Calculated band gap and energy above the bulk of sheets that contain sulfur

The table lists the band gap and energy above the bulk of 8 sheets that contain sulfur, which we calculate with rev-vdW-DF2 in CP2K.

| crystal | form | band gap (eV) | energy above the bulk (J/m²) |
|---|---|---|---|
| NbS2 | 4 layers | 0.0 | 0.5 |
| SnTeS | 4 layers | 0.0 | 0.4 |
| HfNbS4 | single layer | 0.0 | 0.4 |
| Nb3MoS8 | single layer | 0.0 | 0.5 |
| ZrSeS | 2 layers | 0.6 | 0.4 |
| GeSnS4 | 2 layers | 1.0 | 0.4 |
| WS2 | 5 layers | 1.1 | 0.4 |
| GeS | 3 layers | 1.4 | 0.6 |

We split the table into the 3 crystals that contain niobium and the others. The mean band gap is 0.0 eV for the first group and 0.8 eV for the second. The band gap does not follow the energy above the bulk in any clear way in this set.